The calculations cover 6 crystals of space group Cmcm. They were run with vdW-DF-C09 in SIESTA. The table collects the resulting band gaps. Structure relaxation was done separately, with r2SCAN+rVV10. Note the difference in origin: the mean atomic mass is set by the formula, while the other values are calculated.

\begin{tabular}{lrr}
\hline
crystal & mean atomic mass (u) & band gap (eV) \\
\hline
Pb3SO6 & 75.0 & 2.71 \\
Pb3SeO6 & 79.7 & 2.02 \\
PbS & 119.6 & 0.97 \\
PbSe & 143.1 & 0.85 \\
PbTe & 167.4 & 0.61 \\
GeTe & 100.1 & 0.00 \\
\hline
\end{tabular}

Crystals with a larger band gap mostly have a lower mean atomic mass. This is a tendency, not a strict rule. PbSe and GeTe do not fit the tendency. PbSe has a larger band gap (0.85 eV, against 0.00 eV for GeTe). Its mean atomic mass is higher all the same (143.1 u, against 100.1 u). In PbS 0.97 eV, PbSe 0.85 eV, PbTe 0.61 eV, one element moves down its group. At each step the band gap decreases. The range of the band gap runs from 0.00 eV for GeTe to 2.71 eV for Pb3SO6.